## Calculated mean nearest-neighbour distance, minimum direct gap and surface energy for films that contain zinc

Using SIESTA 5.4.2 and PBE, we determined the mean nearest-neighbour distance, minimum direct gap and surface energy of 9 films that contain zinc. The table summarizes these results.

<table>
<tr><th>crystal</th><th>crystal structure</th><th>film</th><th>mean nearest-neighbour distance (Å)</th><th>minimum direct gap (eV)</th><th>surface energy (J/m²)</th></tr>
<tr><td>BaZn2As2(101)</td><td>I4/mmm</td><td>11.7 Å</td><td>2.713</td><td>0.7</td><td>0.643</td></tr>
<tr><td>Zn4CdTe5(100)</td><td>I-4m2</td><td>6.6 Å</td><td>2.685</td><td>1.8</td><td>0.310</td></tr>
<tr><td>ZnTe(110)</td><td>zinc blende</td><td>15.3 Å</td><td>2.681</td><td>1.5</td><td>0.279</td></tr>
<tr><td>Zn2SeS(11-20)</td><td>P3m1</td><td>3.9 Å</td><td>2.339</td><td>3.2</td><td>0.302</td></tr>
<tr><td>MgZn4S5(11-20)</td><td>R3m</td><td>3.9 Å</td><td>2.304</td><td>3.5</td><td>0.428</td></tr>
<tr><td>ZnSiP2(11-20)</td><td>R3m</td><td>7.6 Å</td><td>2.255</td><td>0.9</td><td>0.591</td></tr>
<tr><td>MgZn2O3(001)</td><td>Immm</td><td>13.5 Å</td><td>2.106</td><td>0.8</td><td>1.813</td></tr>
<tr><td>ZnSnO3(100)</td><td>C2/m</td><td>12.6 Å</td><td>1.992</td><td>0.5</td><td>0.717</td></tr>
<tr><td>ZnO(10-10)</td><td>wurtzite</td><td>14.2 Å</td><td>1.957</td><td>1.1</td><td>1.093</td></tr>
</table>

In general, a larger minimum direct gap went together with a lower surface energy, although not in every case. The tendency did not hold for MgZn4S5(11-20) compared with ZnTe(110): with a larger minimum direct gap (3.5 eV against 1.5 eV), MgZn4S5(11-20) had a higher surface energy, 0.428 J/m² against 0.279 J/m².